# Computed band gap, mean nearest-neighbour distance, surface energy and electron affinity for films that contain nitrogen

I calculated the band gap, mean nearest-neighbour distance, surface energy and electron affinity of 6 films that contain nitrogen with PBE+D3(BJ) in SIESTA, and the table below lists the results.

| crystal | crystal structure | film | band gap (eV) | mean nearest-neighbour distance (Å) | surface energy (J/m²) | electron affinity (eV) |
|---|---|---|---|---|---|---|
| MgSnN2(11-20) | R3m | 6.8 Å | 0.41 | 2.04 | 1.628 | 4.637 |
| LuCuIN(11-20) | P3m1 | 5.6 Å | 0.95 | 2.13 | 1.057 | 2.559 |
| Si3N4(0001) | P6_3/m | 4.4 Å | 1.12 | 1.69 | 3.283 | 4.683 |
| Sn3N4(0001) | P6_3/m | 3.4 Å | 1.19 | 2.07 | 0.992 | 4.808 |
| CaGeN2(110) | I-42d | 5.7 Å | 1.59 | 1.98 | 1.661 | 2.521 |
| Al2PN(11-20) | P3m1 | 3.5 Å | 2.64 | 1.93 | 0.787 | 3.067 |

I get the smallest electron affinity for CaGeN2(110) (2.521 eV) and the largest electron affinity for Sn3N4(0001) (4.808 eV). I find no clear relation between the electron affinity and the band gap in this table.